Here we have 8 films with (110) faces, and for each one the table lists the density of states near the Fermi level and work function, all calculated with PBE+D3(BJ) in GPAW. These calculations start from structures relaxed earlier with another method, namely PBEsol.

| crystal | crystal structure | film | DOS within 0.2 eV of the Fermi level (states/eV per atom) | work function (eV) |
|---|---|---|---|---|
| BeAlB(110) | half-Heusler | 7.0 Å | 0.07 | 4.436 |
| MgAgSb(110) | half-Heusler | 6.9 Å | 0.23 | 4.379 |
| InN(110) | – | 8 Å, In at the surface | 0.24 | 4.428 |
| Mg2Sn(110) | antifluorite | 7.1 Å | 0.25 | 4.112 |
| Ga2In3N5(110) | – | 8 Å, Ga at the surface | 0.29 | 5.167 |
| Al2Cu(110) | Pmmm | 8.7 Å | 0.41 | 4.247 |
| Ba3Sr(110) | Fm-3m | 13.7 Å | 1.41 | 2.449 |
| Ca(110) | fcc | 9.6 Å | 1.47 | 2.841 |

Broadly, crystals with a higher density of states near the Fermi level have a smaller work function, though not every pair follows this. Take Ga2In3N5(110) and MgAgSb(110), though. The density of states near the Fermi level of Ga2In3N5(110) is higher, 0.29 states/eV per atom to 0.23 states/eV per atom, but its work function, at 5.167 eV, is larger than the 4.379 eV of MgAgSb(110). Nothing in the table has a density of states near the Fermi level above that of Ca(110), 1.47 states/eV per atom, or below that of BeAlB(110), 0.07 states/eV per atom.